Films with (110) faces that contain niobium: mean nearest-neighbour distance, density of states near the Fermi level and surface energy

The table lists the mean nearest-neighbour distance, density of states near the Fermi level and surface energy of 14 films with (110) faces that contain niobium. All values were calculated with PBE in VASP.

| crystal | crystal structure | film | mean nearest-neighbour distance (Å) | DOS within 0.2 eV of the Fermi level (states/eV per atom) | surface energy (J/m²) |
|---|---|---|---|---|---|
| Nb3W(110) | Fm-3m | 6.9 Å | 2.78 | 1.15 | 2.4 |
| Nb(110) | bcc | 9.3 Å | 2.77 | 1.34 | 2.1 |
| TaNbW3(110) | I4mm | 6.8 Å | 2.72 | 1.07 | 3.0 |
| TaNb3(110) | Fm-3m | 4.7 Å | 2.71 | 1.42 | 2.2 |
| Nb3Al8(110) | C2/m | 10.6 Å | 2.71 | 0.57 | 1.8 |
| TaNbTc2(110) | Heusler | 9.0 Å | 2.68 | 0.82 | 2.8 |
| Nb2WMo2(110) | C2/m | 8.5 Å | 2.64 | 0.85 | 2.8 |
| TiNbRu2(110) | P4/mmm | 8.7 Å | 2.63 | 0.75 | 2.2 |
| Nb3ZnNi(110) | I4mm | 9.3 Å | 2.63 | 0.87 | 1.8 |
| NbAlRu2(110) | P4/mmm | 4.4 Å | 2.58 | 0.99 | 2.2 |
| TiNbSi4(110) | F222 | 6.3 Å | 2.46 | 0.62 | 2.4 |
| NbNiSi(110) | half-Heusler | 8.0 Å | 2.40 | 0.47 | 1.8 |
| HfTaNbC3(110) | I4mm | 9.1 Å | 2.17 | 0.24 | 1.4 |
| NbC(110) | zinc blende | 5.1 Å | 2.04 | 0.54 | 1.9 |

Of all entries, TaNb3(110) shows the highest density of states near the Fermi level (1.42 states/eV per atom). The lowest density of states near the Fermi level belongs to HfTaNbC3(110) (0.24 states/eV per atom). Where the density of states near the Fermi level is higher, the mean nearest-neighbour distance is mostly larger too. NbAlRu2(110) has a higher density of states near the Fermi level than Nb3Al8(110), at 0.99 states/eV per atom against 0.57 states/eV per atom. Yet its mean nearest-neighbour distance is smaller, at 2.58 Å against 2.71 Å.